# Table of density, mean nearest-neighbour distance and formation energy for crystals that contain mercury

This table collects calculated values of density, mean nearest-neighbour distance and formation energy for 7 crystals that contain mercury. The calculations used PBEsol as implemented in VASP. No calculation enters the mean atomic mass. It is derived from the formula of each crystal.

```
crystal       structure  density (g/cm³)  mean nearest-neighbour distance (Å)  formation energy (eV/atom)  mean atomic mass (u)
HgSnPb2              Cm            11.06                                 3.20                        0.00                   183
MgHg2Se3           Immm             8.21                                 2.77                       -0.44                   110
AgHgTeI            Pmma             6.91                                 2.74                       -0.24                   141
Cu2HgPbSeS3          Cc             6.58                                 2.36                       -0.22                    89
Cd2HgTe2Se         Imm2             6.50                                 2.74                       -0.33                   127
GaCuHg2S4          Ama2             6.39                                 2.35                       -0.38                    83
Cu2HgGeTe2S2       Fmm2             6.33                                 2.40                       -0.16                    90
```

Crystals with a higher mean atomic mass tend to have a larger mean nearest-neighbour distance as well. Compare AgHgTeI with MgHg2Se3. The mean atomic mass is 141 u for AgHgTeI and 110 u for MgHg2Se3. The mean nearest-neighbour distance, however, is 2.74 Å for AgHgTeI and 2.77 Å for MgHg2Se3, so it is smaller for AgHgTeI.